Calculations with HSEsol in VASP 6.6.1 supply the minimum direct gaps of 13 crystals that contain titanium, which the following table sets side by side. Before these calculations, r2SCAN relaxes the crystal structures. One column, the mean atomic mass, stands apart: the formula determines it, not the calculations.

```
crystal        structure  mean atomic mass (u)  minimum direct gap (eV)
ZrTi3O8             C222                    30                     3.64
TiO2                Pnma                    27                     4.87
TiCoBi      half-Heusler                   105                     2.16
ZrTiO4            P2_1/m                    34                     5.14
TiO2              P3_121                    27                     5.02
LiHfTiBiO6         F-43m                    54                     2.40
HfTiS4             I-4m2                    59                     0.93
BaTiPb2O6           P4mm                    70                     2.14
ZrTi2GeO8             Cm                    32                     4.45
K2TiCl6           P2_1/c                    38                     3.50
HfTi3O8             C2/m                    38                     3.36
TiGeO4              P312                    31                     5.78
TiO2              rutile                    27                     3.25
```

Between HfTiS4, at 0.93 eV, and TiGeO4, at 5.78 eV, lie the minimum direct gaps of all the other crystals. Where the mean atomic mass is higher, the minimum direct gap tends to be smaller. The trend does not hold for ZrTiO4 and TiO2 (rutile). The mean atomic mass of ZrTiO4 (34 u) exceeds that of TiO2 (rutile) (27 u), while the minimum direct gap of ZrTiO4 (5.14 eV) is larger than the 3.25 eV of TiO2 (rutile). TiGeO4 likewise defies the tendency when set against TiO2 (Pnma). Its mean atomic mass reaches 31 u, while TiO2 (Pnma) stops at 27 u. Yet the minimum direct gap of TiGeO4, 5.78 eV, is larger than that of TiO2 (Pnma), 4.87 eV. On average, the minimum direct gap comes to 4.00 eV for the 10 crystals that contain oxygen and to 2.20 eV for the rest.